The following table gives calculated values for 19 films with (010) faces: the surface energy, electron affinity, band gap and ionisation energy, obtained with PBEsol in the unnamed code.

```
crystal           crystal structure    film  surface energy (J/m²)  electron affinity (eV)  band gap (eV)  ionisation energy (eV)
NbGaO4(010)                    Cmmm   6.7 Å                    0.2                    4.37          2.906                   7.274
Ge2SnTe2Se(010)                  Cm   8.3 Å                    0.3                    4.10          0.601                   4.698
Al3InAs4(010)                    Cm   4.1 Å                    0.6                    3.72          1.935                   5.659
AlGa4SbAs4(010)                  Cm   8.2 Å                    0.7                    4.08          0.863                   4.943
Sr2ZnBiP(010)                P2_1/m   4.5 Å                    0.7                    2.89          1.069                   3.961
Na2PbO2(010)             P2_12_12_1  10.1 Å                    0.7                    1.83          2.170                   3.996
BaSrZn2S2O2(010)               Amm2   5.8 Å                    0.8                    2.82          1.990                   4.808
Li2O(010)                      Pnma   7.7 Å                    0.9                    1.23          2.703                   3.929
GaAlP2(010)                  Pmc2_1  13.3 Å                    0.9                    3.91          1.528                   5.438
HfTiSe4(010)                     Pc  12.9 Å                    1.0                    5.19          0.550                   5.745
TiGeO4(010)                    Cmmm  16.1 Å                    1.0                    6.55          1.080                   7.633
HfO2(010)                      Pnma   4.9 Å                    1.1                    2.99          4.519                   7.512
NiWO4(010)                     P2/c  11.2 Å                    1.1                    6.82          0.330                   7.153
CaO2(010)                      C2/c   7.1 Å                    1.3                    1.50          2.693                   4.193
In2O3(010)                     Pbcn  11.0 Å                    1.4                    6.10          0.353                   6.450
MgSc2GeO6(010)               P2_1/c   8.0 Å                    1.5                    3.31          3.018                   6.329
CdGeN2(010)                  Pna2_1  10.3 Å                    1.6                    4.82          1.052                   5.868
TiSiN2O(010)                     Cc   5.8 Å                    1.6                    3.27          1.983                   5.257
ScAlN2(010)                  Pna2_1   6.8 Å                    1.9                    2.11          2.368                   4.477
```

Crystals with a higher ionisation energy tend to have a larger electron affinity as well, though not without exception. An exception can be seen in HfO2(010) and Ge2SnTe2Se(010). With an ionisation energy of 7.512 eV against 4.698 eV, HfO2(010) has the higher ionisation energy, and still its electron affinity is smaller: 2.99 eV against 4.10 eV for Ge2SnTe2Se(010). NbGaO4(010) and NiWO4(010) almost share an ionisation energy (7.274 eV, 7.153 eV), while their electron affinity values, 4.37 eV and 6.82 eV, lie clearly apart.